The 7 crystals of space group Fmm2 that contain zinc below are listed with their transverse speed of sound, lattice parameter b and longitudinal speed of sound, computed by PET-MAD-S 1.6 in UPET.

| crystal | transverse speed of sound (km/s) | b (Å) | longitudinal speed of sound (km/s) |
|---|---|---|---|
| Th3LaZn2 | 1.390 | 10.9619 | 2.869 |
| ZnCd3Te2Se2 | 1.749 | 8.8618 | 3.464 |
| Zn3CdTe2Se2 | 2.019 | 8.5249 | 3.789 |
| Zn2AlAgSe2S2 | 2.280 | 8.0713 | 4.547 |
| ZnCu2PbSe2S2 | 2.017 | 7.9293 | 4.033 |
| ZnCu2SnSe2S2 | 2.303 | 7.8585 | 4.458 |
| TiZnCu2Se2S2 | 2.050 | 7.7456 | 4.625 |

The table shows a broad inverse relation between longitudinal speed of sound and lattice parameter b: a higher longitudinal speed of sound usually accompanies a smaller lattice parameter b. Counter to this, Zn2AlAgSe2S2 combines a higher longitudinal speed of sound than ZnCu2PbSe2S2 (4.547 km/s against 4.033 km/s) with a larger lattice parameter b (8.0713 Å against 7.9293 Å). For the 4 members that contain sulfur, the mean lattice parameter b is 7.9012 Å. For all other members it is 9.4495 Å.